# Crystals of two elements and their static permittivity, electronic permittivity and band gap

For 7 crystals of two elements, the static permittivity, electronic permittivity and band gap were calculated with r2SCAN+D3(BJ), using the unnamed plane-wave code. The results are given in the following table.

```
crystal,static relative permittivity,electronic relative permittivity,band gap (eV)
La2Se3 (P-3m1),19,7.12,2.2
La2S3 (P-3m1),18,6.29,2.6
ZnS (P6_3mc),8,5.41,2.8
ZrO2 (P4_2/nmc),49,5.08,4.6
La2O3 (P-3m1),25,4.47,4.2
AlN (wurtzite),8,4.19,5.0
MgO (rock salt),9,2.99,5.8
```

Among these crystals, La2Se3 had the smallest band gap (2.2 eV) and MgO the largest (5.8 eV). The band gap and the electronic permittivity tended to move in opposite directions: where the band gap was larger, the electronic permittivity was usually lower. An exception to this tendency was ZrO2: its band gap was larger than that of La2O3 (4.6 eV against 4.2 eV), yet its electronic permittivity was higher (5.08 against 4.47). The 3 crystals that contain oxygen had a mean band gap of 4.9 eV, against 3.1 eV for the others.